**Table of densities of states near the Fermi level for crystals that contain molybdenum**

For 8 crystals that contain molybdenum I ran SCAN calculations in VASP. The table shows the resulting densities of states near the Fermi level. For the structures I used r2SCAN+rVV10 relaxations done in advance, with a different method from the one used here. The mean atomic mass isn't a calculated result. It follows directly from the formula.

| crystal | structure | mean atomic mass (u) | DOS within 0.2 eV of the Fermi level (states/eV per atom) |
|---|---|---|---|
| PtMoTe4 | C2/m | 133.57 | 0.43 |
| HfMoTe2Se2 | P3m1 | 114.60 | 0.29 |
| MoSnSe4 | P2/m | 88.42 | 0.51 |
| MoSnS4 | P2/m | 57.15 | 0.38 |
| PtMoSe4 | C2/m | 101.15 | 0.51 |
| PtMoS4 | C2/m | 69.88 | 0.51 |
| Ti2MoSe6 | C2/m | 73.95 | 0.55 |
| MoSnTe4 | P2/m | 120.84 | 0.61 |

As far as I can tell, the mean atomic mass doesn't follow the density of states near the Fermi level here, in either direction. I get the highest density of states near the Fermi level for MoSnTe4, 0.61 states/eV per atom, and the lowest density of states near the Fermi level for HfMoTe2Se2, 0.29 states/eV per atom.